Below are 13 crystals with the rock-salt structure with their lattice parameter a and Debye temperature, each calculated with PBEsol using GPAW 26.7.0.

| crystal | a (Å) | elastic Debye temperature (K) |
|---|---|---|
| LuS | 5.3113 | 293 |
| SiSn | 5.5749 | 247 |
| PbO | 5.1768 | 244 |
| GeTe | 5.8962 | 299 |
| VN | 4.0882 | 850 |
| LaS | 5.8089 | 313 |
| PbSe | 6.0956 | 204 |
| LiH | 4.0008 | 1190 |
| CsBr | 7.2007 | 113 |
| ZrGe | 5.4092 | 332 |
| TaC | 4.4433 | 585 |
| ZrN | 4.5440 | 675 |
| PbS | 5.8935 | 233 |

Crystals with a larger lattice parameter a mostly have a lower Debye temperature. One exception: LaS has a larger lattice parameter a than PbO (5.8089 Å against 5.1768 Å), while its Debye temperature is higher (313 K against 244 K). Likewise, GeTe has a larger lattice parameter a than SiSn (5.8962 Å against 5.5749 Å), while its Debye temperature is higher: 299 K against 247 K. CsBr has the largest lattice parameter a in the table (7.2007 Å), and LiH has the smallest (4.0008 Å). Series with one element replaced down its group: PbO 5.1768 Å, PbS 5.8935 Å, PbSe 6.0956 Å. Each step raises the lattice parameter a.